The table that follows gathers 15 crystals of two elements together with their volume per atom and density of states near the Fermi level. The values are not measured but calculated, with r2SCAN as implemented in the unnamed code. I have included the mean atomic mass for reference. It is taken from the formula, not computed.

| crystal | structure | mean atomic mass (u) | volume per atom (Å³) | DOS within 0.2 eV of the Fermi level (states/eV per atom) |
|---|---|---|---|---|
| TiN | rock salt | 30.94 | 9.48 | 0.41 |
| Mo2Si | P-62m | 73.33 | 14.54 | 0.56 |
| HfN | zinc blende | 96.25 | 14.64 | 0.30 |
| TiSi | Pnma | 37.98 | 14.74 | 0.28 |
| TaIr3 | P6_3/mmc | 189.40 | 14.81 | 0.34 |
| VW3 | Fm-3m | 150.62 | 15.22 | 0.39 |
| TaRh | P4/mmm | 141.93 | 15.62 | 0.73 |
| Ta3Ru | Fm-3m | 160.98 | 16.61 | 0.59 |
| AgAu2 | I4/mmm | 167.27 | 17.60 | 0.26 |
| Ti3Sn | Pm-3n | 65.58 | 17.86 | 1.59 |
| Nb8Sn | I4/mmm | 95.77 | 18.46 | 1.08 |
| Sc2Si | P-62m | 39.33 | 20.21 | 1.12 |
| TiSe2 | I4_1/amd | 68.60 | 22.96 | 0.23 |
| InSn3 | I-42d | 117.74 | 27.38 | 0.40 |
| Sn3Sb | I-42d | 119.47 | 28.04 | 0.45 |

The largest volume per atom in the table belongs to Sn3Sb and the smallest to TiN. Between volume per atom and density of states near the Fermi level the table shows no evident connection. The volume per atom hardly distinguishes AgAu2 from Ti3Sn, being 17.60 Å³ and 17.86 Å³ respectively. Their density of states near the Fermi level does: 0.26 states/eV per atom for AgAu2, 1.59 states/eV per atom for Ti3Sn.